Listed below are 16 crystals of space group Pmmn that contain oxygen with their net spin moment per atom, formation energy and volume per atom. All values were computed with PBE+U using VASP 6.6.1.

| crystal | net moment per atom (μB) | formation energy (eV/atom) | volume per atom (Å³) |
|---|---|---|---|
| ZnFe2O3 | 0.00 | -1.52 | 10.6 |
| CaV4CdO8 | 0.00 | -2.49 | 12.6 |
| NaCr4AgO8 | 0.71 | -1.94 | 12.6 |
| KMnCoO4 | 0.43 | -1.79 | 13.0 |
| CaCr3O7 | 0.55 | -2.15 | 13.1 |
| SrCr3O7 | 0.55 | -2.15 | 14.0 |
| BaVCrO4 | 0.00 | -2.68 | 14.2 |
| SrVCr2O7 | 0.46 | -2.33 | 14.4 |
| SrVMn2O7 | 0.64 | -2.15 | 14.5 |
| V4Tl3O8 | 0.40 | -1.99 | 15.0 |
| BaV2NiO7 | 0.25 | -2.25 | 15.2 |
| BaMn3O7 | 0.00 | -1.88 | 15.3 |
| KNb2VO8 | 0.00 | -2.77 | 15.7 |
| RbLi2MnO3 | 0.57 | -1.83 | 17.6 |
| K4NaCrO4 | 0.30 | -1.57 | 19.8 |
| K5VO4 | 0.20 | -1.69 | 20.9 |

The 3 crystals that contain strontium have a mean net spin moment per atom of 0.55 μB, against 0.26 μB for the others. The data give no clear trend of formation energy with net spin moment per atom.